Crystals that contain silicon and their calculated heat capacity at 300 K, shear modulus and entropy at 298 K

For 17 crystals that contain silicon the table gives heat capacity at 300 K, shear modulus and entropy at 298 K. The numbers were calculated with r2SCAN, run in VASP 6.6.1.

<table>
<tr><th>crystal</th><th>isobaric heat capacity at 300 K (J/(K·mol of atoms))</th><th>shear modulus (GPa)</th><th>entropy at 298 K (J/(K·mol of atoms))</th></tr>
<tr><td>SrSi2 (P4_332)</td><td>22.8</td><td>35.13</td><td>30.00</td></tr>
<tr><td>ZrMoSi (Pnma)</td><td>22.6</td><td>107.29</td><td>25.20</td></tr>
<tr><td>Co3PdSi4 (R3)</td><td>22.4</td><td>94.07</td><td>23.46</td></tr>
<tr><td>CaSi2 (P4_332)</td><td>22.4</td><td>26.15</td><td>27.88</td></tr>
<tr><td>Co3NiSi4 (R3)</td><td>21.8</td><td>119.75</td><td>20.94</td></tr>
<tr><td>Co3IrSi4 (R3)</td><td>21.8</td><td>108.88</td><td>22.47</td></tr>
<tr><td>Si3Pb (Fmm2)</td><td>21.7</td><td>34.68</td><td>28.91</td></tr>
<tr><td>Si7Sn (Amm2)</td><td>20.5</td><td>60.00</td><td>21.61</td></tr>
<tr><td>SiS2 (I-42d)</td><td>20.4</td><td>22.15</td><td>22.79</td></tr>
<tr><td>CrSi2 (P6_222)</td><td>20.3</td><td>176.73</td><td>16.88</td></tr>
<tr><td>Si2SnPbO8 (Cmmm)</td><td>17.4</td><td>116.92</td><td>15.02</td></tr>
<tr><td>HfSi2SnO8 (Cmmm)</td><td>17.0</td><td>142.72</td><td>14.00</td></tr>
<tr><td>Si3SnO8 (Pmmm)</td><td>15.7</td><td>167.82</td><td>11.45</td></tr>
<tr><td>Si3SnO8 (Cmmm)</td><td>15.4</td><td>175.19</td><td>10.60</td></tr>
<tr><td>TiSi3O8 (Pmmm)</td><td>15.3</td><td>182.09</td><td>10.23</td></tr>
<tr><td>GeSiC2 (P-4m2)</td><td>14.8</td><td>179.11</td><td>10.98</td></tr>
<tr><td>Si3GeO8 (Cmmm)</td><td>14.5</td><td>203.76</td><td>8.97</td></tr>
</table>

The highest shear modulus belongs to Si3GeO8, at 203.76 GPa, and the lowest shear modulus to SiS2, at 22.15 GPa. A higher entropy at 298 K usually comes with a lower shear modulus here, with some exceptions. The trend fails for SrSi2 and SiS2. SrSi2 leads in entropy at 298 K, 30.00 J/(K·mol of atoms) to 22.79 J/(K·mol of atoms), and yet its shear modulus of 35.13 GPa is higher than the 22.15 GPa of SiS2. ZrMoSi and Si7Sn break the trend too: ZrMoSi has the higher entropy at 298 K, 25.20 J/(K·mol of atoms) against 21.61 J/(K·mol of atoms), yet its shear modulus is higher, 107.29 GPa against 60.00 GPa. The entropy at 298 K barely separates Co3IrSi4 (22.47 J/(K·mol of atoms)) from SiS2 (22.79 J/(K·mol of atoms)). The shear modulus does: 108.88 GPa against 22.15 GPa. Split the table: the 6 crystals that contain oxygen average 164.75 GPa in shear modulus, the remaining ones 87.63 GPa.